### Ionisation energy, electron affinity and minimum direct gap for a set of single layers

Below are the ionisation energy, electron affinity and minimum direct gap of 12 single layers. All values come from calculations with SCAN in VASP. All crystal structures had first been relaxed with PBE+D3(BJ), and the calculations start from these.

```json
[
  {"crystal": "CdCl2", "ionisation energy (eV)": 8.40, "electron affinity (eV)": 3.8, "minimum direct gap (eV)": 4.55},
  {"crystal": "ZrS2", "ionisation energy (eV)": 6.73, "electron affinity (eV)": 5.3, "minimum direct gap (eV)": 2.02},
  {"crystal": "InSe", "ionisation energy (eV)": 6.25, "electron affinity (eV)": 4.3, "minimum direct gap (eV)": 1.99},
  {"crystal": "MoS2", "ionisation energy (eV)": 6.15, "electron affinity (eV)": 4.3, "minimum direct gap (eV)": 1.87},
  {"crystal": "MoSe2", "ionisation energy (eV)": 5.50, "electron affinity (eV)": 3.8, "minimum direct gap (eV)": 1.65},
  {"crystal": "ZrHf2S6", "ionisation energy (eV)": 6.69, "electron affinity (eV)": 5.2, "minimum direct gap (eV)": 1.58},
  {"crystal": "WS3", "ionisation energy (eV)": 6.04, "electron affinity (eV)": 4.8, "minimum direct gap (eV)": 1.28},
  {"crystal": "Bi2Sb2Te3S3", "ionisation energy (eV)": 5.58, "electron affinity (eV)": 4.7, "minimum direct gap (eV)": 1.22},
  {"crystal": "BiSbTe2Se", "ionisation energy (eV)": 5.23, "electron affinity (eV)": 4.3, "minimum direct gap (eV)": 1.17},
  {"crystal": "As2Se3", "ionisation energy (eV)": 5.37, "electron affinity (eV)": 4.4, "minimum direct gap (eV)": 1.09},
  {"crystal": "BiSbTe3", "ionisation energy (eV)": 5.20, "electron affinity (eV)": 4.3, "minimum direct gap (eV)": 1.01},
  {"crystal": "Sb2Se3", "ionisation energy (eV)": 5.35, "electron affinity (eV)": 4.4, "minimum direct gap (eV)": 1.00}
]
```

There is a general trend in the table. When the minimum direct gap is larger, the ionisation energy is in most cases higher as well. An exception can be seen in MoS2 and ZrHf2S6. With a minimum direct gap of 1.87 eV against 1.58 eV, MoS2 has the larger minimum direct gap, and still its ionisation energy is lower: 6.15 eV against 6.69 eV for ZrHf2S6. Among the crystals, 4 contain antimony. Their mean minimum direct gap is 1.10 eV, while the other crystals have a mean of 2.00 eV. The largest minimum direct gap belongs to CdCl2, at 4.55 eV. The smallest minimum direct gap belongs to Sb2Se3, at 1.00 eV.